Calculated band gaps for crystals that contain molybdenum

Here are 10 crystals that contain molybdenum together with their band gaps. These values are calculated, not measured: the method is LDA, and the program is GPAW 26.7.0. Keep in mind that the geometries come from an earlier relaxation with PBE+D3(BJ). One column is different: the mean atomic mass is simply taken from the formula of each crystal.

```
crystal      structure  band gap (eV)  mean atomic mass (u)
NbWMo2S8            Cm          0.000                    60
Re2WMoTe8           Pm          0.000                   139
VMo2SnS8         P-6m2          0.000                    52
HfW2MoSe4S4         Pm          0.000                    91
ReMo3TeS7           Cm          0.000                    69
Mo4Se7S           P3m1          0.520                    81
W3MoTe3Se4S         Pm          0.607                   115
WMo3Se5S3           Pm          0.662                    80
WMoSeS3             Pm          0.752                    76
W3MoS8           P-6m2          0.757                    75
```

Splitting the table helps here. The 5 crystals that contain selenium average 0.508 eV in band gap, while the rest average 0.151 eV. The band gap and the mean atomic mass do not seem to follow each other here in any clear way.

Measured band gaps are usually larger than those calculated with LDA.